## Table of density, band gap and lattice parameter c for crystals with the wurtzite structure

Calculations with vdW-DF-cx in SIESTA provided the density, band gap and lattice parameter c of the 11 crystals with the wurtzite structure listed here.

```json
[
  {"crystal": "CdTe", "density (g/cm³)": 5.80, "band gap (eV)": 0.8, "c (Å)": 7.49},
  {"crystal": "CuSe", "density (g/cm³)": 5.71, "band gap (eV)": 0.0, "c (Å)": 6.71},
  {"crystal": "ZnO", "density (g/cm³)": 5.60, "band gap (eV)": 0.9, "c (Å)": 5.25},
  {"crystal": "GaSb", "density (g/cm³)": 5.37, "band gap (eV)": 0.0, "c (Å)": 7.19},
  {"crystal": "BeTe", "density (g/cm³)": 5.06, "band gap (eV)": 2.7, "c (Å)": 6.57},
  {"crystal": "CdS", "density (g/cm³)": 4.74, "band gap (eV)": 1.2, "c (Å)": 6.76},
  {"crystal": "SiSn", "density (g/cm³)": 4.40, "band gap (eV)": 0.2, "c (Å)": 7.04},
  {"crystal": "ZnS", "density (g/cm³)": 4.16, "band gap (eV)": 2.4, "c (Å)": 6.23},
  {"crystal": "LiI", "density (g/cm³)": 3.29, "band gap (eV)": 4.5, "c (Å)": 7.42},
  {"crystal": "BP", "density (g/cm³)": 2.91, "band gap (eV)": 1.1, "c (Å)": 5.33},
  {"crystal": "LiBr", "density (g/cm³)": 2.77, "band gap (eV)": 5.0, "c (Å)": 6.72}
]
```

As a tendency, the band gap is smaller for the crystals with a higher density. BeTe does not follow this tendency: its density is higher than that of BP (5.06 g/cm³ compared with 2.91 g/cm³), yet its band gap is larger (2.7 eV compared with 1.1 eV).